# Crystals of space group Cm, calculated shear modulus and minimum optical phonon frequency

The table lists shear modulus and minimum optical phonon frequency for 12 crystals of space group Cm, calculated with PET-OMat-S in UPET. The mean atomic mass column comes from the formula, not from the calculations.

```json
[
  {"crystal": "Hf2Pt2SeS7", "shear modulus (GPa)": 22.53, "min. optical phonon at Γ (cm⁻¹)": 52.65, "mean atomic mass (u)": 88},
  {"crystal": "Sc4Al3N7", "shear modulus (GPa)": 147.85, "min. optical phonon at Γ (cm⁻¹)": 85.96, "mean atomic mass (u)": 26},
  {"crystal": "Zn2CdTe3", "shear modulus (GPa)": 18.11, "min. optical phonon at Γ (cm⁻¹)": 32.32, "mean atomic mass (u)": 104},
  {"crystal": "Ta2AlCo8Ir", "shear modulus (GPa)": 98.00, "min. optical phonon at Γ (cm⁻¹)": 87.96, "mean atomic mass (u)": 88},
  {"crystal": "Ti2BiSbO6", "shear modulus (GPa)": 28.94, "min. optical phonon at Γ (cm⁻¹)": 37.63, "mean atomic mass (u)": 52},
  {"crystal": "Si9C", "shear modulus (GPa)": 65.63, "min. optical phonon at Γ (cm⁻¹)": 126.92, "mean atomic mass (u)": 26},
  {"crystal": "TaNb3C2N2", "shear modulus (GPa)": 66.39, "min. optical phonon at Γ (cm⁻¹)": 126.81, "mean atomic mass (u)": 64},
  {"crystal": "SiGe3Sn2", "shear modulus (GPa)": 34.10, "min. optical phonon at Γ (cm⁻¹)": 60.80, "mean atomic mass (u)": 81},
  {"crystal": "MgMnTeSe", "shear modulus (GPa)": 29.51, "min. optical phonon at Γ (cm⁻¹)": 45.43, "mean atomic mass (u)": 71},
  {"crystal": "Sc3CoBC3", "shear modulus (GPa)": 100.65, "min. optical phonon at Γ (cm⁻¹)": 199.19, "mean atomic mass (u)": 30},
  {"crystal": "Sc2Al3InN6", "shear modulus (GPa)": 119.10, "min. optical phonon at Γ (cm⁻¹)": 100.92, "mean atomic mass (u)": 31},
  {"crystal": "Ti3W3C5", "shear modulus (GPa)": 144.64, "min. optical phonon at Γ (cm⁻¹)": 107.71, "mean atomic mass (u)": 69}
]
```

Shear modulus spans from 18.11 GPa for Zn2CdTe3 to 147.85 GPa for Sc4Al3N7. Crystals with a higher minimum optical phonon frequency mostly have a higher shear modulus, with some exceptions. Si9C and Sc4Al3N7 go against this: Si9C has the higher minimum optical phonon frequency (126.92 cm⁻¹ against 85.96 cm⁻¹) but the lower shear modulus (65.63 GPa against 147.85 GPa). The 3 crystals that contain scandium have a mean shear modulus of 122.53 GPa, the rest 56.43 GPa.